The values of distance to the site's neighbours and change in volume per atom shown here for 13 point defects in crystals that contain molybdenum come from rev-vdW-DF2 calculations carried out in VASP 6.6.1.

```
crystal      crystal structure                                                                defect  mean distance to neighbours (Å)  change in volume (%)
Ti2WMoTe8                 P3m1                                             I-doped, cell of 36 atoms                           2.8191                  0.56
MoO3                    P2_1/m                                                               4.17% N                           1.8022                  0.50
MoSe2                 P6_3/mmc  Nb-doped, +3.6% biaxial strain in the (0001) plane, cell of 24 atoms                           2.5910                 -0.61
Mo2Te3Se                  Pmm2                                                              12.5% Bi                           2.9838                  4.62
Mo4Te3Se3S2               P3m1                                            Bi-doped, cell of 36 atoms                           2.9094                 -0.03
WMo3Te8                  P-6m2                                                              12.5% Sb                           2.7970                 -1.70
ReW2MoSe8                 Pmm2                                            As-doped, cell of 24 atoms                           2.5615                 -1.81
WMoTe2Se2                P-6m2                                                                 25% P                           2.4401                 -2.28
W3MoSe5S3                 P3m1                                             P-doped, cell of 36 atoms                           2.4341                 -0.75
Mo2Te3S                  P-3m1                                                               16.7% P                           2.4380                  0.19
WMoSe2S2                  P3m1                                            Ta-doped, cell of 24 atoms                           2.5078                  0.47
Mo4Te5S3                    Pm                                            Se-doped, cell of 24 atoms                           2.5447                  0.76
NbMoTe4                  P-6m2                    6.25% Sb, +2.4% biaxial strain in the (0001) plane                           2.7761                 -0.41
```

The change in volume per atom ranges from -2.28 % for WMoTe2Se2 with 25% P up to 4.62 % for Mo2Te3Se with 12.5% Bi. Set against each other, the change in volume per atom and the distance to the site's neighbours of these crystals show no clear connection. The mean change in volume per atom is -0.92 % for the 6 crystals that contain tungsten and 0.72 % for all the others.